# Calculated mean nearest-neighbour distance and density for crystals of space group P4_2/mnm

The table below lists the mean nearest-neighbour distance and density of 11 crystals of space group P4_2/mnm, calculated with HSE06 in VASP. The mean atomic mass was not a result of the calculations. It followed from the chemical formula.

| crystal | mean nearest-neighbour distance (Å) | density (g/cm³) | mean atomic mass (u) |
|---|---|---|---|
| MgC2 | 1.55 | 2.11 | 16.11 |
| BeO | 1.61 | 2.93 | 12.51 |
| CaC2 | 1.66 | 2.05 | 21.37 |
| LiO | 1.70 | 1.96 | 11.47 |
| NaO | 1.89 | 2.12 | 19.49 |
| Ta2ZnO6 | 1.99 | 8.38 | 58.14 |
| KO | 2.04 | 2.11 | 27.55 |
| MgS | 2.43 | 1.98 | 28.18 |
| MgSe | 2.55 | 3.13 | 51.64 |
| In3Ru | 2.66 | 8.30 | 111.38 |
| MgTe | 2.78 | 3.59 | 75.95 |

Of all entries, MgTe had the largest mean nearest-neighbour distance (2.78 Å) and MgC2 the smallest (1.55 Å). A larger mean nearest-neighbour distance mostly went together with a higher mean atomic mass. LiO and MgC2 went against this trend. LiO had the larger mean nearest-neighbour distance of the two (1.70 Å against 1.55 Å), yet its mean atomic mass was lower: 11.47 u against 16.11 u. The tendency also failed for MgS compared with Ta2ZnO6. The mean nearest-neighbour distance was larger for MgS, at 2.43 Å against 1.99 Å for Ta2ZnO6, and yet the mean atomic mass of MgS, at 28.18 u, was lower than the 58.14 u of Ta2ZnO6.